The table gives volume per atom and net spin moment per atom for 6 crystals of space group P3m1, calculated with r2SCAN in VASP.

| crystal | volume per atom (Å³) | net moment per atom (μB) |
|---|---|---|
| MnZnS2 | 20.9 | 1.250 |
| CoNiMo2 | 13.4 | 0.390 |
| NbCrN2 | 11.9 | 0.394 |
| TaCrN2 | 11.9 | 0.377 |
| ZrHfCrN3 | 10.8 | 0.000 |
| TaCrWN3 | 10.1 | 0.351 |

Net spin moment per atom and volume per atom tend to rise together in this table. NbCrN2 and CoNiMo2 go against this tendency. The net spin moment per atom of NbCrN2 is 0.394 μB and that of CoNiMo2 is 0.390 μB, but the volume per atom of NbCrN2, 11.9 Å³, is smaller than that of CoNiMo2, 13.4 Å³. Net spin moment per atom ranges from 0.000 μB for ZrHfCrN3 to 1.250 μB for MnZnS2.